What follows is a table of minimum direct gaps for 15 crystals of three elements, computed with PBE in FLEUR. For the structures themselves, a prior relaxation with PBEsol was used. Mean atomic mass in the table comes from the formula, not from the calculations.

| crystal | minimum direct gap (eV) | mean atomic mass (u) |
|---|---|---|
| Mn2SeS (R-3m) | 0.66 | 55.23 |
| InAlN2 (P-6m2) | 1.36 | 42.45 |
| BC2N (P222_1) | 2.15 | 12.21 |
| B2SbAs (P-4m2) | 0.89 | 54.58 |
| TiGeO4 (Cmmm) | 1.29 | 30.75 |
| Zn6TeS5 (P3m1) | 0.23 | 56.68 |
| AlIn3As4 (P-43m) | 0.29 | 83.89 |
| Mg5ZnO6 (C2/m) | 3.90 | 23.57 |
| InAgO2 (R-3m) | 1.10 | 63.67 |
| CaTiO3 (cubic perovskite) | 2.37 | 27.19 |
| HfTi3O8 (Cmmm) | 2.13 | 37.51 |
| Cd2HgTe3 (I-4m2) | 0.21 | 134.70 |
| KTlO2 (R-3m) | 1.16 | 68.87 |
| MgZn6O7 (C2/m) | 1.29 | 37.76 |
| MgSnSe2 (R-3m) | 0.45 | 75.24 |

The largest minimum direct gap in the table belongs to Mg5ZnO6 at 3.90 eV, and the smallest to Cd2HgTe3 at 0.21 eV. Crystals with a higher mean atomic mass mostly have a smaller minimum direct gap, though not in every case. Not every crystal follows the trend. For KTlO2 the mean atomic mass is 68.87 u, higher than the 55.23 u of Mn2SeS, and still its minimum direct gap (1.16 eV) is larger than that of Mn2SeS (0.66 eV). The same thing happens with MgSnSe2 and Zn6TeS5. Although MgSnSe2 has a higher mean atomic mass (75.24 u vs. 56.68 u), its minimum direct gap is larger, with 0.45 eV for MgSnSe2 against 0.23 eV for Zn6TeS5. Mean minimum direct gap: 1.89 eV for the 7 crystals that contain oxygen, 0.78 eV for all the others.